Calculations with rev-vdW-DF2 in VASP were carried out for 21 crystals of four elements, and the resulting mean nearest-neighbour distance and density are collected in the table. The column with the mean atomic mass is derived from the formula, not from the calculated results.

```
crystal	mean nearest-neighbour distance (Å)	density (g/cm³)	mean atomic mass (u)
GaB5As2N4 (P3m1)	1.75	4.0	27.47
Si2GeSnC2 (P3m1)	2.05	4.9	45.26
ZnCu2GeS4 (I-42m)	2.30	4.3	49.17
Zn2GePbO4 (P4mm)	2.07	6.1	59.32
HfSi4Ge4C (R3m)	2.27	5.0	59.34
MnGeSeS (Pmn2_1)	2.55	5.0	59.65
GePbCS (P3m1)	2.16	7.1	80.98
LiSn2SbBr8 (P4mm)	2.72	3.5	83.78
MgSnTeSe (P-6m2)	2.73	4.1	87.40
TiWMo2Se8 (Pmm2)	2.54	7.0	87.95
Ta2W4CN5 (Cm)	2.19	15.6	98.28
In2GeTe3S (R3m)	2.83	6.1	102.45
TaMoTe2Se2 (P3m1)	2.64	8.0	115.01
TaMoTe2Se2 (P-6m2)	2.68	8.1	115.01
SnPbSbF (Amm2)	2.87	7.3	116.67
GeSnSb4Te8 (Cm)	3.00	6.3	121.37
TiPt4Te6Se4 (P3m1)	2.66	8.9	127.31
Sn2BiSb3Te8 (Cm)	3.08	6.6	130.89
BiSbTe2Se (C2/m)	3.02	6.9	132.98
SnBi2Te2Se2 (R3m)	2.98	7.2	135.69
ZnPbBiBr (P-6m2)	2.91	7.9	140.37
```

In terms of mean nearest-neighbour distance, Sn2BiSb3Te8 comes out on top with 3.08 Å, and GaB5As2N4 at the bottom with 1.75 Å. A higher mean atomic mass mostly goes together with a larger mean nearest-neighbour distance in this table. A counterexample is given by Ta2W4CN5 and MnGeSeS. Although Ta2W4CN5 has the higher mean atomic mass (98.28 u against 59.65 u), a smaller mean nearest-neighbour distance is obtained for it (2.19 Å against 2.55 Å).

It cannot be concluded from such calculations that every one of these crystals can be synthesised. Some are known only as hypothetical structures.